For 6 crystals of the WC type, the densities were calculated with r2SCAN+D4 in VASP. The results are given in the following table. The mean atomic mass listed in the table is obtained from the formula and not from the calculations.

\begin{tabular}{lrr}
\hline
crystal & mean atomic mass (u) & density (g/cm³) \\
\hline
AgRh & 105.4 & 11.5 \\
PdTe & 117.0 & 8.7 \\
CrN & 33.0 & 6.9 \\
SiSe & 53.5 & 4.4 \\
CaI & 83.5 & 4.2 \\
MgO & 20.2 & 3.5 \\
\hline
\end{tabular}

A tendency is apparent: where the density is higher, the mean atomic mass is usually higher as well. The tendency is not followed by CrN and CaI. Here CrN has the higher density, 6.9 g/cm³ compared with 4.2 g/cm³, while its mean atomic mass of 33.0 u is lower than the value of 83.5 u for CaI. The atoms of CaI take up more room than those of CrN, at 32.8 Å³ per atom compared with 7.9 Å³. This is why CaI is the less dense of the two even though its atoms are heavier. The highest density in the table belongs to AgRh (11.5 g/cm³). The lowest belongs to MgO (3.5 g/cm³).